Computed values of effective electron masses for crystals of space group Cmmm

For 7 crystals of space group Cmmm, the effective electron masses were calculated with PBE, using SIESTA. The results are given in the table below. Prior to the calculations, each crystal structure had been relaxed with PBEsol. Unlike the other columns, the mean atomic mass is not calculated but taken from the formula.

| crystal | electron mass (mₑ) | mean atomic mass (u) |
|---|---|---|
| Ca3ZnF8 | 0.6 | 28 |
| Na6ICl5 | 0.4 | 37 |
| HfGeO4 | 0.3 | 53 |
| Hf2GeSnO8 | 0.3 | 56 |
| NbBiO4 | 0.5 | 61 |
| LiLa4AuO8 | 1.2 | 63 |
| HfSn2Pb3O9 | 0.4 | 79 |

No clear connection between the effective electron mass and the mean atomic mass can be seen among these crystals. Averaged over the 3 crystals that contain hafnium, the effective electron mass is 0.3 mₑ. For the remaining crystals the mean is 0.7 mₑ.